### Density and mean nearest-neighbour distance in crystals that contain silicon

We use GPAW to calculate, with PBEsol, the density and mean nearest-neighbour distance of 15 crystals that contain silicon. The table collects the results. The mean atomic mass does not come from the calculations. It follows from the formula.

```
crystal      structure  density (g/cm³)  mean atomic mass (u)  mean nearest-neighbour distance (Å)
SiGe2Sn         P6_3mc              4.9                    73                                 2.48
NbSi4Ge2C3        P3m1              4.7                    39                                 2.08
Si3Ge3N8          R-3m              5.4                    30                                 1.89
ScVSi2S2          P4mm              4.0                    36                                 2.50
Si7C              C2/m              2.3                    26                                 2.15
Hf2WSiO8         I-4m2              8.2                    58                                 1.82
CoReSi2           P2_1             10.1                    75                                 2.33
Cu2HgSiO4       Pmn2_1              7.3                    52                                 1.81
SiSeS       I2_12_12_1              3.3                    46                                 2.20
Si6Ge3C             Cm              3.5                    40                                 2.20
Ti2SiC        P6_3/mmc              4.5                    34                                 2.24
Si5Sn2C3            Cm              4.4                    41                                 2.02
SiGeSnPb         P-4m2              6.1                   107                                 2.65
SiGe4C              Cm              4.8                    55                                 2.17
Si3Ge3PbC           Cm              5.5                    65                                 2.15
```

Of all entries, CoReSi2 shows the highest density (10.1 g/cm³), while Si7C shows the lowest density (2.3 g/cm³). The mean atomic mass and the density mostly go up together in this table.

Compare SiSeS and Si3Ge3N8. The mean atomic mass of SiSeS is higher, 46 u against 30 u, but its density is lower: 3.3 g/cm³ against 5.4 g/cm³. We see that SiSeS is less dense than Si3Ge3N8 despite its heavier atoms. Each atom of SiSeS takes up 23.53 Å³, while each atom of Si3Ge3N8 takes up 9.16 Å³. Because density is mass per atom divided by volume per atom, the larger volume decides the outcome. Splitting the table, we find a mean density of 4.2 g/cm³ among the 7 crystals that contain carbon and 6.2 g/cm³ among the remaining ones.